Results for crystals that contain beryllium: formation energy and volume per atom

For 15 crystals that contain beryllium, the table gives the formation energy and volume per atom as we calculate them with PBE, using VASP. The mean atomic mass does not come from the calculations: it follows from the formula.

```
crystal     structure  formation energy (eV/atom)  mean atomic mass (u)  volume per atom (Å³)
Be3AlBi2P       P-6m2                        0.26                    72                  20.1
LiZnBe2Al2         Pm                        0.22                    24                  14.8
V2BeIn2          Cmce                        0.15                    68                  16.8
Be6BiAsP2        Fmm2                        0.03                    40                  15.1
ZnBe2Al2Ni         Pm                        0.01                    33                  13.3
SrTiBePb2      P4/nmm                        0.00                   112                  24.9
VZn4Be8        I4/mmm                       −0.01                    30                  10.2
Tm6Be15Fe8      Fm-3m                       −0.07                    55                  12.6
BeGeP2            R3m                       −0.21                    36                  17.9
BeFeNi2        P4/mmm                       −0.25                    46                  10.1
ZnBeTeSe          R3m                       −0.55                    70                  23.2
Y2BeP2S         P-6m2                       −1.04                    47                  25.1
Be3CoO4          Amm2                       −2.12                    19                   8.5
CaBe3O4         P-62c                       −2.75                    16                  10.0
KBe2BO3F2         R32                       −2.85                    17                  12.4
```

The volume per atom ranges from 8.5 Å³ for Be3CoO4 to 25.1 Å³ for Y2BeP2S. Crystals with a larger volume per atom mostly have a higher mean atomic mass as well. The tendency does not hold for LiZnBe2Al2 and BeFeNi2. Although LiZnBe2Al2 has the larger volume per atom of the two, 14.8 Å³ against 10.1 Å³, its mean atomic mass of 24 u is lower than the 46 u of BeFeNi2. Averaged over the 3 crystals that contain oxygen, the volume per atom is 10.3 Å³, against 17.0 Å³ for the remaining crystals.

Calculations like these cannot tell whether every listed crystal can be made, and some exist only on paper.